Elastic constant C44, lattice parameter a and shear modulus of crystals of space group Fm-3m that contain palladium

This memo covers 8 crystals of space group Fm-3m that contain palladium. Their elastic constant C44, lattice parameter a and shear modulus come from PET-OMat-S calculations run in UPET 0.3.1 and are given in the table that follows.

```
crystal  C44 (GPa)   a (Å)  shear modulus (GPa)
Cu7Pd         74.0  7.3359                   50
MnFePd6       90.7  7.8071                   61
InPd6Sn       66.5  8.0765                   46
Pd7W         103.0  7.8655                   74
Au7Pd         21.7  8.2533                   14
Pd7Sb         59.4  7.9823                   38
AlPd7         68.8  7.8426                   42
Fe3Pd         84.6  5.9160                   45
```

The largest lattice parameter a in the table belongs to Au7Pd, and the smallest lattice parameter a belongs to Fe3Pd. The table shows an inverse tendency between lattice parameter a and elastic constant C44. A larger lattice parameter a mostly comes with a lower elastic constant C44. Pd7W and Cu7Pd go against this tendency. The lattice parameter a of Pd7W (7.8655 Å) is larger than that of Cu7Pd (7.3359 Å), yet its elastic constant C44 (103.0 GPa) is higher than the elastic constant C44 of Cu7Pd (74.0 GPa).